Comparison of surface energy and mean nearest-neighbour distance across films that contain boron

Listed below are the surface energy and mean nearest-neighbour distance of 9 films that contain boron. None of the values is taken from experiment: each was calculated with PET-MAD-S 1.6, with UPET used for the runs.

```
crystal          crystal structure    film  surface energy (J/m²)  mean nearest-neighbour distance (Å)
TaB(001)                      Cmcm   7.9 Å                    3.7                                2.074
RuB2(100)                     Pmmn  10.0 Å                    2.9                                1.892
ZrTaB2(10-10)                 R-3m   5.8 Å                    2.6                                2.114
BAs(110)               zinc blende   5.1 Å                    1.6                                2.028
BSb(110)               zinc blende   3.7 Å                    1.1                                2.175
VGe2B(11-20)                  P3m1   5.4 Å                    0.6                                2.036
In2BSb3(100)                  Imm2   6.3 Å                    0.5                                2.458
GaInBAs3(11-20)               P3m1   3.9 Å                    0.3                                2.227
B2PN(11-20)                   P3m1   8.6 Å                    0.0                                1.629
```

For the crystals listed here, the surface energy cannot be predicted from the mean nearest-neighbour distance in any clear way. The highest surface energy in the table is found for TaB(001), at 3.7 J/m², and the lowest surface energy for B2PN(11-20), at 0.0 J/m².